**Crystals that contain caesium compared by band gaps**

Below are 7 crystals that contain caesium with their band gaps, as calculated using Quantum ESPRESSO with LDA. Structures used here had been relaxed beforehand with PBEsol. No calculation is behind the mean atomic mass. It is fixed by the formula.

| crystal | structure | band gap (eV) | mean atomic mass (u) |
|---|---|---|---|
| Cs2Pd2PtS4 | Fmmm | 1.27 | 89.1 |
| Cs4P3Cl3 | Cm | 0.57 | 73.1 |
| CsRbH2 | R-3m | 2.06 | 55.1 |
| Cs2Pd3S4 | Fmmm | 1.26 | 79.3 |
| Cs2NaLaBr2Cl4 | P4/mmm | 3.05 | 72.9 |
| Cs2TiAg2S4 | P4_2/mcm | 1.42 | 73.1 |
| CsKH2 | R-3m | 2.11 | 43.5 |

By and large, mean atomic mass decreases as band gap increases across these crystals. Compare Cs2Pd2PtS4 with Cs4P3Cl3. The band gap of Cs2Pd2PtS4 is larger (1.27 eV against 0.57 eV), yet its mean atomic mass (89.1 u) is higher than that of Cs4P3Cl3 (73.1 u). Of all entries, Cs2NaLaBr2Cl4 has the largest band gap at 3.05 eV, while Cs4P3Cl3 has the smallest at 0.57 eV.